Computed elastic constant C44 and basal-plane thermal expansion coefficient at 300 K for a set of crystals that contain rhodium

Calculations with PET-OMAD-S in UPET yielded the elastic constant C44 and basal-plane thermal expansion coefficient at 300 K of 9 crystals that contain rhodium, which are listed below. The mean atomic mass listed in the table follows from the composition and requires no calculation.

| crystal | structure | mean atomic mass (u) | C44 (GPa) | basal-plane thermal expansion coefficient at 300 K (×10⁻⁶/K) |
|---|---|---|---|---|
| LiRhO2 | R-3m | 35.5 | 35.2 | 15.8 |
| Al3Rh | P-6m2 | 46.0 | 31.8 | 17.3 |
| AlRh | NiAs type | 64.9 | 69.7 | 11.8 |
| NiRh3 | P-6m2 | 91.9 | 83.7 | 10.4 |
| NbRh | P4/mmm | 97.9 | 95.5 | 16.2 |
| RhRu | P-3m1 | 102.0 | 134.6 | 5.7 |
| RhTe | NiAs type | 115.3 | 35.7 | 14.6 |
| TaRh | P4/mmm | 141.9 | 95.7 | 9.3 |
| RhBi | NiAs type | 155.9 | 66.8 | 13.8 |

Of all entries, Al3Rh shows the largest basal-plane thermal expansion coefficient at 300 K, 17.3 ×10⁻⁶/K, and RhRu the smallest, 5.7 ×10⁻⁶/K. Crystals with a larger basal-plane thermal expansion coefficient at 300 K tend to have a lower elastic constant C44. One departure from the trend involves NbRh and RhBi: NbRh has the larger basal-plane thermal expansion coefficient at 300 K of the two (16.2 ×10⁻⁶/K versus 13.8 ×10⁻⁶/K) but the higher elastic constant C44 (95.5 GPa versus 66.8 GPa).